**Crystals that contain indium compared by minimum direct gaps**

This entry covers 10 crystals that contain indium. Their minimum direct gaps come from SCAN0 calculations run in VASP. The structures used here come from an earlier relaxation with r2SCAN. The column for the mean atomic mass is taken from the formula rather than from the calculations.

```
crystal             mean atomic mass (u)  minimum direct gap (eV)
K2GaInS4 (I-4)                        49                    4.200
Na2GaInS4 (I-4)                       45                    4.312
AlGaIn2As4 (P-4m2)                    78                    1.933
AlInAs2 (P3m1)                        73                    2.142
GaInAu2S4 (I-4)                       88                    1.414
NaInSe2 (I-42d)                       74                    3.240
Ba3In2O6 (I4/mmm)                     67                    3.712
Al2InAs3 (P3m1)                       66                    2.458
NaInO2 (I-42d)                        42                    3.807
AlGaIn2P4 (P-4m2)                     56                    3.096
```

The largest minimum direct gap belongs to Na2GaInS4, and the smallest to GaInAu2S4. In general, where the mean atomic mass is higher, the minimum direct gap is smaller, with some exceptions. NaInSe2 does not fit this tendency. Its mean atomic mass is higher than that of Al2InAs3 (74 u against 66 u), yet its minimum direct gap is larger (3.240 eV against 2.458 eV). Although the mean atomic mass is almost the same for Ba3In2O6 and Al2InAs3, at 67 u and 66 u, the minimum direct gap differs clearly: 3.712 eV against 2.458 eV. The 3 crystals that contain arsenic have a mean minimum direct gap of 2.178 eV, the others one of 3.397 eV.